Crystals of space group Fmmm that contain sulfur: calculated volume per atom, density, lattice parameter c and lattice parameter b

The following table summarises calculated volume per atom, density, lattice parameter c and lattice parameter b for 7 crystals of space group Fmmm that contain sulfur, obtained with SevenNet-0 in SevenNet.

```
crystal   volume per atom (Å³)  density (g/cm³)   c (Å)  b (Å)
GaTlTeS                   28.3             6.37  11.745  10.56
Rb2Pt3S4                  27.0             6.05  13.640  10.67
GaInTeS                   28.2             5.07  11.786  10.91
Ga2TeS                    26.6             4.66  11.665  11.20
Rb2Co3S4                  21.2             4.14  13.890   9.69
Rb2Ni3S4                  23.3             3.77  14.164   9.89
Rb2Cu3S4                  24.0             3.76  14.175  10.03
```

In these crystals, a larger lattice parameter b generally goes along with a smaller lattice parameter c. The trend does not hold for every pair. For Rb2Cu3S4 the lattice parameter b is 10.03 Å, larger than the 9.69 Å of Rb2Co3S4, but the lattice parameter c of Rb2Cu3S4 is 14.175 Å, which is larger than the 13.890 Å found for Rb2Co3S4. For the 3 crystals that contain tellurium, the lattice parameter c averages 11.732 Å. The remaining entries average 13.967 Å.